**Calculated effective electron mass and formation energy of crystals of two elements**

Values of effective electron mass and formation energy for 10 crystals of two elements are given below. They were calculated with VASP at the PBE+D3(BJ) level.

| crystal | structure | electron mass (mₑ) | formation energy (eV/atom) |
|---|---|---|---|
| PbO | Pbcm | 0.311 | -1.1462 |
| SiS2 | P4_2/nmc | 0.380 | -0.7020 |
| MoSe2 | R3m | 0.556 | -0.6776 |
| GaSe | R3m | 0.105 | -0.5573 |
| BiI | C2/m | 0.154 | -0.4994 |
| SnSe2 | CdI2 type | 0.261 | -0.3680 |
| Li2P3 | C2/m | 0.315 | -0.3519 |
| HgO | P3_221 | 1.868 | -0.3316 |
| Se8S | P1 | 0.123 | 0.0018 |
| CdSe5 | Pmn2_1 | 0.703 | 0.0626 |

The formation energy ranges from -1.1462 eV/atom for PbO to 0.0626 eV/atom for CdSe5. Knowing the effective electron mass of a crystal here says little about its formation energy.